# Results for crystals that contain fluorine: maximum atomic spin moment and volume per atom

This page collects calculated maximum atomic spin moment and volume per atom for 14 crystals that contain fluorine. The calculations used PBE+U as implemented in VASP.

| crystal | max. spin moment of an atom (μB) | volume per atom (Å³) |
|---|---|---|
| Li4Fe2OF8 (Cc) | 4.3 | 10.5 |
| Li2ZrMnF8 (I-4) | 4.7 | 11.3 |
| KZnNi2F7 (Imma) | 1.8 | 12.9 |
| Na2CrCoF7 (C2/m) | 2.9 | 13.2 |
| LiVSnF6 (P312) | 1.9 | 14.2 |
| NaCrHgF6 (P4_2nm) | 2.9 | 14.7 |
| ScCoAg2F7 (Imma) | 2.8 | 14.7 |
| CsK2Co2F7 (Fmmm) | 2.8 | 16.1 |
| CsFeF3 (P6_3/mmc) | 3.8 | 17.0 |
| Cs2Mn3SiF12 (R-3m) | 4.7 | 17.1 |
| Cs2KCr2F9 (P6_3/mmc) | 2.9 | 18.6 |
| CsBaVF7 (Cmcm) | 1.0 | 19.5 |
| Cs2RbMnF7 (P4/mbm) | 3.0 | 20.5 |
| Fe3SbO4F3 (R32) | 3.8 | 21.6 |

- Fe3SbO4F3 has the largest volume per atom, at 21.6 Å³. Li4Fe2OF8 has the smallest, at 10.5 Å³.
- The maximum atomic spin moment varies without a clear pattern when the crystals are ordered by volume per atom.
- The mean volume per atom is 12.0 Å³ for the 3 crystals that contain lithium and 16.9 Å³ for all others.